This page collects calculated volume per atom, density and formation energy for 9 crystals of space group I4/mcm. The calculations used LDA as implemented in GPAW.

| crystal | volume per atom (Å³) | density (g/cm³) | formation energy (eV/atom) |
|---|---|---|---|
| Au2Sn | 20.42 | 13.894 | −0.10 |
| AlAu2 | 17.33 | 13.443 | −0.29 |
| TlSe | 26.08 | 9.019 | −0.23 |
| InTlTe2 | 29.93 | 7.966 | −0.31 |
| SrTiO3 | 11.48 | 5.306 | −3.54 |
| NaInSe2 | 23.52 | 5.220 | −0.78 |
| MnSi2 | 12.03 | 5.113 | −0.33 |
| CaTiO3 | 10.77 | 4.191 | −3.51 |
| MgTiO3 | 10.07 | 3.963 | −3.06 |

The density and the formation energy tend to rise together: where the density is higher, the formation energy is usually higher. An exception appears with SrTiO3, whose density of 5.306 g/cm³ exceeds that of MnSi2 (5.113 g/cm³). Its formation energy, −3.54 eV/atom, is nevertheless lower than that of MnSi2, −0.33 eV/atom. Close in density (5.306 g/cm³ against 5.220 g/cm³), SrTiO3 and NaInSe2 still differ clearly in formation energy (−3.54 eV/atom against −0.78 eV/atom).